For this table we took 6 crystals of space group P4/mmm and ran PBEsol calculations in VASP 6.6.1 to get their basal-plane Drude plasma energy, product of resistivity and mean free path and Poisson's ratio.

| crystal | basal-plane Drude plasma energy (eV) | resistivity × mean free path (×10⁻¹⁶ Ω m²) | Poisson's ratio |
|---|---|---|---|
| CuIr | 8.1 | 4.37 | 0.3574 |
| NbWMo2 | 7.8 | 7.43 | 0.3060 |
| HgPd | 5.9 | 12.29 | 0.3809 |
| Ti3AlRu2 | 2.8 | 17.83 | 0.3042 |
| SrAgO2 | 5.5 | 21.24 | 0.2855 |
| NbMoSi4 | 4.2 | 21.93 | 0.1841 |

As a tendency rather than a strict rule, the crystals with the higher Poisson's ratios had the smaller products of resistivity and mean free path. HgPd and CuIr were among the cases that broke the trend. With 0.3809, HgPd had a Poisson's ratio that was higher than the 0.3574 of CuIr, and still its product of resistivity and mean free path of 12.29 ×10⁻¹⁶ Ω m² was larger than the 4.37 ×10⁻¹⁶ Ω m² of CuIr. HgPd stood out with the highest Poisson's ratio of the set, 0.3809, and NbMoSi4 with the lowest Poisson's ratio, 0.1841.